## Crystals that contain aluminium: mean nearest-neighbour distances

Here we have calculated the mean nearest-neighbour distances for 14 crystals that contain aluminium, using PET-OMAD-S as the method and UPET as the program, and collected the results in a table. One column needs no calculation at all: the mean atomic mass comes straight from the formula of each crystal.

```
crystal     structure  mean nearest-neighbour distance (Å)  mean atomic mass (u)
AlIn4SbAs4        I-4                                2.572                    91
ScAlSb2           R3m                                2.701                    79
AlSb             Cmcm                                2.794                    74
AlB3Sb4          Amm2                                2.321                    68
AlGaSbN          Pmm2                                2.136                    58
Al2SbP            R3m                                2.447                    52
YAlIn2N4         P3m1                                2.066                    50
Al4As3P            Pm                                2.415                    45
Y2AlGa3N6          Cm                                1.974                    42
TaNbAl2O8          P2                                1.896                    38
AlGa2AsN4       P-4m2                                1.959                    37
Al2RuN3          Pmmn                                2.012                    33
NbAl2Si5C4       P3m1                                2.121                    28
ScAlN2           Pmmn                                2.072                    25
```

Reading down the column, we find that the mean nearest-neighbour distance is largest for AlSb, at 2.794 Å, and smallest for TaNbAl2O8, at 1.896 Å. As a rule of thumb for this table, a higher mean atomic mass mostly comes with a larger mean nearest-neighbour distance, even if not every pair of crystals follows it. We should not expect the rule to hold for every pair. For Y2AlGa3N6 and NbAl2Si5C4, the mean atomic mass values are 42 u and 28 u, so Y2AlGa3N6 has the higher one, but the mean nearest-neighbour distance values are 1.974 Å and 2.121 Å, and the mean nearest-neighbour distance of Y2AlGa3N6 is smaller.